## Calculated distance to the site's neighbours, maximum gap near the Fermi level, substitution energy and change in volume per atom of point defects in crystals that contain titanium

The table lists 10 point defects in crystals that contain titanium with their distance to the site's neighbours, maximum gap near the Fermi level, substitution energy and change in volume per atom, calculated with r2SCAN in VASP 6.6.1.

```
crystal	crystal structure	defect	mean distance to neighbours (Å)	max. gap near the Fermi level (eV)	substitution energy (eV)	change in volume (%)
BaTiO3	Amm2	Gd-doped, cell of 30 atoms	2.7618	2.52	-0.210	-2.60
TiSnS4	I-4	In-doped, cell of 30 atoms	2.4698	1.39	3.360	0.10
TiSn3Se4S4	Cm	P-doped, cell of 24 atoms	2.3496	0.23	2.160	4.78
ZrTiO4	P2/c	Y-doped, cell of 24 atoms	2.3341	3.39	2.287	2.45
KLaTi2O6	P4/mmm	Cl-doped, cell of 40 atoms	2.3122	2.40	3.470	3.43
TiSiC2	P6_3mc	In-doped, cell of 32 atoms	2.1916	1.07	3.275	3.11
Ba2TiSnO6	Fm-3m	Pb-doped, cell of 40 atoms	2.1462	2.06	2.914	1.37
SrTiO3	cubic perovskite	Te-doped, cell of 35 atoms	2.0993	1.49	8.895	3.77
TiO2	Pbcn	Pd-doped, cell of 24 atoms	1.9966	1.51	8.931	0.45
TiSiO4	F-43m	Ga-doped, cell of 24 atoms	1.8121	4.63	5.978	4.53
```

The substitution energy of Pd-doped TiO2, 8.931 eV, is the highest substitution energy in the table. At the other end stands Gd-doped BaTiO3 with −0.210 eV. Crystals with a higher substitution energy mostly have a smaller distance to the site's neighbours. An exception is In-doped TiSnS4: its substitution energy is higher than that of Y-doped ZrTiO4 (3.360 eV against 2.287 eV), yet its distance to the site's neighbours is larger (2.4698 Å against 2.3341 Å). A further exception is found for Cl-doped KLaTi2O6 and Pb-doped Ba2TiSnO6: Cl-doped KLaTi2O6 has the higher substitution energy (3.470 eV against 2.914 eV), yet its distance to the site's neighbours is larger than that of Pb-doped Ba2TiSnO6 (2.3122 Å against 2.1462 Å).

Only neutral defects were considered, and atoms were taken as exchanged with the pure elements.